# Table of formation energy and mean nearest-neighbour distance for crystals that contain indium

The following 10 crystals that contain indium were calculated with rev-vdW-DF2 in VASP, and the table gives their formation energy and mean nearest-neighbour distance. Mean atomic masses in the table are derived from the formulae, not from the calculations.

| crystal | structure | formation energy (eV/atom) | mean nearest-neighbour distance (Å) | mean atomic mass (u) |
|---|---|---|---|---|
| Ga3InB2N6 | P3m1 | 0.176 | 1.8572 | 35.8 |
| In2Ge4O11 | P-1 | −1.588 | 1.7985 | 40.9 |
| Ga2InN3 | P6_3/mcm | 0.040 | 1.8866 | 49.4 |
| In2CdSnO6 | P-3m1 | −1.485 | 2.1321 | 55.7 |
| InAgO | Pma2 | −0.438 | 2.1496 | 79.6 |
| In2PBr | P-6m2 | −0.215 | 2.7293 | 85.1 |
| GaInSe2 | I4/mcm | −0.497 | 2.6431 | 85.6 |
| GaIn7GeSe7 | P3m1 | −0.346 | 2.6608 | 93.7 |
| In2PI | P-6m2 | −0.133 | 2.8198 | 96.9 |
| GaInTe2 | I4/mcm | −0.293 | 2.8633 | 109.9 |

The mean nearest-neighbour distance and the mean atomic mass broadly rise together: a larger mean nearest-neighbour distance usually comes with a higher mean atomic mass. Ga3InB2N6 and In2Ge4O11 do not follow this tendency. Ga3InB2N6 has the larger mean nearest-neighbour distance (1.8572 Å against 1.7985 Å), but its mean atomic mass (35.8 u) is lower than that of In2Ge4O11 (40.9 u).